**Density, formation energy and volume per atom for crystals of space group P6_3/mmc**

The table below gives calculated density, formation energy and volume per atom for 14 crystals of space group P6_3/mmc, obtained with PET-OMat-S as implemented in UPET. Mean atomic masses are included for reference and are derived from the formulae, not from the calculations.

<table>
<tr><th>crystal</th><th>density (g/cm³)</th><th>formation energy (eV/atom)</th><th>mean atomic mass (u)</th><th>volume per atom (Å³)</th></tr>
<tr><td>Nb3AlC2</td><td>6.7</td><td>-0.5472</td><td>54.95</td><td>13.71</td></tr>
<tr><td>MnBe2</td><td>4.8</td><td>-0.2991</td><td>24.32</td><td>8.42</td></tr>
<tr><td>RuSi</td><td>6.3</td><td>-0.0153</td><td>64.58</td><td>17.10</td></tr>
<tr><td>NaS</td><td>2.0</td><td>-0.8506</td><td>27.52</td><td>22.61</td></tr>
<tr><td>HfAl2</td><td>7.4</td><td>-0.4436</td><td>77.48</td><td>17.31</td></tr>
<tr><td>YMg2</td><td>2.9</td><td>-0.0837</td><td>45.84</td><td>25.94</td></tr>
<tr><td>Cr3Sn</td><td>8.1</td><td>0.2562</td><td>68.67</td><td>14.16</td></tr>
<tr><td>LaAl3</td><td>3.7</td><td>0.1738</td><td>54.96</td><td>24.96</td></tr>
<tr><td>Zr2Al</td><td>5.6</td><td>-0.3590</td><td>69.81</td><td>20.56</td></tr>
<tr><td>InNiAu</td><td>12.0</td><td>0.0164</td><td>123.49</td><td>17.15</td></tr>
<tr><td>CeNiAs</td><td>7.9</td><td>-1.0196</td><td>91.25</td><td>19.16</td></tr>
<tr><td>MnNiSi</td><td>6.8</td><td>-0.4458</td><td>47.24</td><td>11.49</td></tr>
<tr><td>NiSb</td><td>7.1</td><td>0.0294</td><td>90.23</td><td>21.21</td></tr>
<tr><td>V4AlN3</td><td>5.5</td><td>-0.9468</td><td>34.10</td><td>10.30</td></tr>
</table>

The highest density in the table belongs to InNiAu (12.0 g/cm³), and the lowest to NaS (2.0 g/cm³). There is a broad tendency for a higher density to go with a higher mean atomic mass. One counter-example is Cr3Sn, whose density of 8.1 g/cm³ is higher than the 7.1 g/cm³ of NiSb. Even so, its mean atomic mass is lower, at 68.67 u compared with 90.23 u. NiSb is less dense than Cr3Sn although its atoms are heavier, because they take up more room: 21.21 Å³ per atom against 14.16 Å³. MnNiSi is a further exception: its density of 6.8 g/cm³ is higher than the 5.6 g/cm³ of Zr2Al, yet its mean atomic mass of 47.24 u is lower than that of Zr2Al (69.81 u). With 20.56 Å³ per atom against 11.49 Å³, Zr2Al is the less dense crystal, even though its atoms are heavier than those of MnNiSi. Splitting the table, the 4 crystals that contain nickel average 8.4 g/cm³ in density, and the remainder 5.3 g/cm³.